Computed electron affinity and band gap: sheets that contain sulfur

In this example we computed the electron affinity and band gap of 12 sheets that contain sulfur. Every calculation used r2SCAN+rVV10 and was run in VASP. As a first step, done beforehand, the crystal structures had been relaxed with PBE.

```
crystal   electron affinity (eV)  band gap (eV)
WMoS4                       4.22          1.831
MoS2                        4.38          1.762
Mo3Se2S4                    4.23          1.692
Mo3Se4S2                    4.11          1.613
In2S3                       5.82          1.429
Bi2S3                       5.34          1.370
MoS3                        5.46          1.343
ZrSn3S8                     5.91          1.064
Hf2Se3S                     5.05          1.003
Sb2S3                       5.17          0.893
TaRhS4                      5.50          0.677
ZrPb3S8                     6.70          0.220
```

The band gap and the electron affinity tended to move in opposite directions. Crystals whose band gap was larger mostly had an electron affinity that was smaller. The trend breaks for In2S3 and Hf2Se3S. Although the band gap of In2S3 is larger (1.429 eV, compared with 1.003 eV for Hf2Se3S), the electron affinity of In2S3 is larger (5.82 eV, compared with 5.05 eV). We found a further exception when we compared MoS2 with Mo3Se4S2. The band gap of MoS2 was larger, at 1.762 eV against 1.613 eV, while its electron affinity was larger, at 4.38 eV against 4.11 eV. The largest electron affinity in the table belonged to ZrPb3S8, with 6.70 eV, and the smallest to Mo3Se4S2, with 4.11 eV.